# Calculated minimum optical phonon frequency, minimum direct gap and mean nearest-neighbour distance for crystals that contain arsenic

The table lists minimum optical phonon frequency, minimum direct gap and mean nearest-neighbour distance for 14 crystals that contain arsenic, calculated with r2SCAN in the unnamed code.

| crystal | structure | min. optical phonon at Γ (cm⁻¹) | minimum direct gap (eV) | mean nearest-neighbour distance (Å) |
|---|---|---|---|---|
| ZnBiAsSe | R3m | 30.1 | 0.6 | 2.55 |
| Al5InAs6 | P3m1 | 38.4 | 1.6 | 2.47 |
| In6SbAs2P3 | P31m | 44.5 | 0.3 | 2.60 |
| In5As2P3 | I-4m2 | 47.1 | 0.6 | 2.58 |
| AlGaIn2As4 | Cm | 48.3 | 0.7 | 2.50 |
| Ga4SbAsP2 | Pm | 49.3 | 0.3 | 2.41 |
| Al5Sb2As3 | Imm2 | 63.4 | 1.1 | 2.50 |
| Ga4AsP3 | Amm2 | 72.8 | 1.7 | 2.37 |
| Al3SbAs2 | I-4m2 | 78.3 | 1.6 | 2.51 |
| Ga3AlAs4 | P-43m | 81.4 | 1.3 | 2.45 |
| BaBiAsO6 | P312 | 90.6 | 2.3 | 1.98 |
| LuScAs2O8 | I-4m2 | 91.7 | 4.7 | 1.77 |
| Al3BAsP3 | Pmm2 | 94.7 | 1.1 | 2.27 |
| Ca4As2O | I4/mmm | 107.3 | 1.8 | 2.57 |

The minimum optical phonon frequency is highest for Ca4As2O and lowest for ZnBiAsSe, at 107.3 cm⁻¹ and 30.1 cm⁻¹. The minimum direct gap and the minimum optical phonon frequency tend to rise together, with some exceptions. The comparison between Ga4AsP3 and Al3BAsP3 breaks the pattern. The minimum direct gap is 1.7 eV for Ga4AsP3 and 1.1 eV for Al3BAsP3, but the minimum optical phonon frequency of Ga4AsP3, 72.8 cm⁻¹, is lower than the 94.7 cm⁻¹ found for Al3BAsP3.